Table of substitution energy and maximum atomic spin moment for point defects in crystals that contain aluminium

The table lists 15 point defects in crystals that contain aluminium together with their substitution energy and maximum atomic spin moment, as calculated with r2SCAN in VASP.

| crystal | crystal structure | defect | substitution energy (eV) | max. spin moment of an atom (μB) |
|---|---|---|---|---|
| AlAgS2 | I-42d | Hg-doped, cell of 32 atoms | 3.98 | 0.07 |
| Al2Se3 | R3 | P-doped, cell of 40 atoms | 0.99 | 0.07 |
| Al5InN6 | Cm | Mg-doped, cell of 36 atoms | 3.13 | 0.13 |
| Al2Hg3S6 | R3 | Sn-doped, cell of 33 atoms | 2.61 | 0.19 |
| AlBN2 | P3m1 | Ge-doped, cell of 36 atoms | 2.81 | 0.19 |
| AlGaB4N6 | Cm | Pb-doped, cell of 72 atoms | 10.54 | 0.24 |
| InAlN2 | P3m1 | Pb-doped, cell of 36 atoms | 2.60 | 0.25 |
| ScAlO3 | R3c | Sn-doped, cell of 40 atoms | 7.05 | 0.26 |
| AlN | wurtzite | Ge-doped, cell of 48 atoms | 9.08 | 0.31 |
| Zn3Al2S6 | R3 | As-doped, cell of 33 atoms | 2.51 | 0.37 |
| Al2SiO5 | P-1 | Ge-doped, cell of 32 atoms | 6.82 | 0.39 |
| AlFe3 | Fm-3m | Cu-doped, cell of 32 atoms | 0.61 | 2.64 |
| Al3NiCuPt | R3m | Fe-doped, cell of 24 atoms | 0.27 | 3.21 |
| MnAlO3 | P-1 | N-doped, cell of 30 atoms | 4.09 | 3.69 |
| MnAl2Ni3 | P4/mmm | Fe-doped, cell of 24 atoms | 0.84 | 3.81 |

We see no clear relation between the maximum atomic spin moment and the substitution energy in this table.

Defects are taken as neutral throughout, and atoms are exchanged with the pure elements when computing their energies.